The table lists the band gaps of 8 crystals that contain rubidium, calculated with SCAN in GPAW. Before these calculations, the structures were relaxed with PBE. The mean atomic mass is fixed by the formula and is not an output of the calculations.

| crystal | band gap (eV) | mean atomic mass (u) |
|---|---|---|
| RbNaH2 (P4/mmm) | 2.509 | 27.62 |
| RbH (rock salt) | 3.307 | 43.24 |
| Rb2Na2Se3S3 (Cm) | 0.539 | 55.00 |
| Rb2K2Se3S3 (Cm) | 1.097 | 58.22 |
| Rb2BrCl (P4/mmm) | 4.971 | 71.57 |
| Cs2Rb2Se3S3 (Cm) | 1.254 | 76.98 |
| CsRbICl (R3m) | 4.290 | 95.18 |
| Cs2RbPb3I9 (P-3m1) | 1.614 | 141.00 |

Across this table, the mean atomic mass gives no clear guide to the band gap. The largest band gap belongs to Rb2BrCl (4.971 eV) and the smallest to Rb2Na2Se3S3 (0.539 eV). For the 3 crystals that contain sulfur, the mean band gap is 0.963 eV. The remaining crystals give 3.338 eV.